**Calculated formation energy and volume per atom of crystals that contain copper**

Calculations with PBE in SIESTA 5.4.2 supplied the formation energy and volume per atom shown below for 11 crystals that contain copper.

```
crystal      structure  formation energy (eV/atom)  volume per atom (Å³)
Cu3Sn             Pmmn                        0.02                 14.55
Li4Cu2GeSb       P-4m2                       -0.36                 14.79
Cu3Pd       Cu3Au type                       -0.10                 12.77
AlCuO2            R-3m                       -2.09                 10.28
Al3Cu3Pt2        P-6m2                       -0.45                 15.21
Ni2CuSn          Pm-3m                        0.03                 13.69
Cu2ZnSnS4        I-42m                       -0.51                 20.59
TiTaCu2          P-6m2                        0.20                 15.11
CuAuSn2             R3                       -0.02                 21.89
Cu3Ge             Pmmn                       -0.02                 12.91
CuAu3I4           R-3m                       -0.03                 26.53
```

No consistent connection between the formation energy and the volume per atom can be seen among these crystals. In this table the largest volume per atom belongs to CuAu3I4 (26.53 Å³) and the smallest to AlCuO2 (10.28 Å³).